This page collects 9 crystals of space group R3 together with their density and volume per atom, which we calculated with PBE using the unnamed code. The mean atomic mass in the table was not calculated but simply worked out from each formula.

```json
[
  {"crystal": "Al5InAs6", "mean atomic mass (u)": 58.3, "density (g/cm³)": 3.97, "volume per atom (Å³)": 24.4},
  {"crystal": "TiNi3Si4", "mean atomic mass (u)": 42.0, "density (g/cm³)": 5.55, "volume per atom (Å³)": 12.6},
  {"crystal": "Al3GaO6", "mean atomic mass (u)": 24.7, "density (g/cm³)": 4.52, "volume per atom (Å³)": 9.1},
  {"crystal": "Ga3FeO6", "mean atomic mass (u)": 36.1, "density (g/cm³)": 5.89, "volume per atom (Å³)": 10.2},
  {"crystal": "Si4Ge3", "mean atomic mass (u)": 47.2, "density (g/cm³)": 3.61, "volume per atom (Å³)": 21.7},
  {"crystal": "NiPt3Si4", "mean atomic mass (u)": 94.5, "density (g/cm³)": 10.87, "volume per atom (Å³)": 14.4},
  {"crystal": "YTiGeAs3", "mean atomic mass (u)": 72.4, "density (g/cm³)": 5.42, "volume per atom (Å³)": 22.1},
  {"crystal": "K3RuW", "mean atomic mass (u)": 80.4, "density (g/cm³)": 5.28, "volume per atom (Å³)": 25.3},
  {"crystal": "Co3NiSi4", "mean atomic mass (u)": 43.5, "density (g/cm³)": 6.57, "volume per atom (Å³)": 11.0}
]
```

Looking at the volume per atom, the values span from 9.1 Å³ for Al3GaO6 to 25.3 Å³ for K3RuW. On the whole, the volume per atom follows the mean atomic mass: where the mean atomic mass is higher, the volume per atom tends to be larger too. One exception to this is NiPt3Si4, which has a higher mean atomic mass than Al5InAs6 (94.5 u against 58.3 u), yet its volume per atom of 14.4 Å³ is smaller than the 24.4 Å³ of Al5InAs6. Taken as a group, the 3 crystals that contain nickel have a mean volume per atom of 12.7 Å³, the others one of 18.8 Å³.